# Maximum shift of a host atom and gap between filled and empty levels for a set of point defects in crystals that contain nitrogen

This file holds maximum shift of a host atom and gap between filled and empty levels for 8 point defects in crystals that contain nitrogen. The values come from PBEsol calculations run in the unnamed plane-wave code.

| crystal | crystal structure | defect | max. shift of a host atom (Å) | gap between filled and empty levels (eV) |
|---|---|---|---|---|
| Si3N4 | I-43d | O interstitial, cell of 57 atoms | 0.53 | 3.611 |
| YSc2In2N5 | C2/m | In-on-Sc antisite, cell of 30 atoms | 0.07 | 1.755 |
| TaNbAl2N4O2 | P1 | O vacancy (next to 1 Al and 1 Ta), cell of 29 atoms | 0.33 | 1.634 |
| ZrHf2Si3N8 | P1 | N vacancy (site 8 of 8), cell of 27 atoms | 0.16 | 0.018 |
| AlGa5P3N3 | P3m1 | Ga vacancy (site 3 of 5), cell of 47 atoms | 0.28 | 0.000 |
| YSc2Ga2N5 | R-3m | H interstitial, cell of 31 atoms | 0.28 | 0.000 |
| Sn3N4 | P31c | N vacancy (site 2 of 4), cell of 27 atoms | 0.11 | 0.000 |
| Sc2GaIn2N5 | R3m | N interstitial, cell of 31 atoms | 0.61 | 0.000 |

Knowing the maximum shift of a host atom of a crystal here does not help predict its gap between filled and empty levels.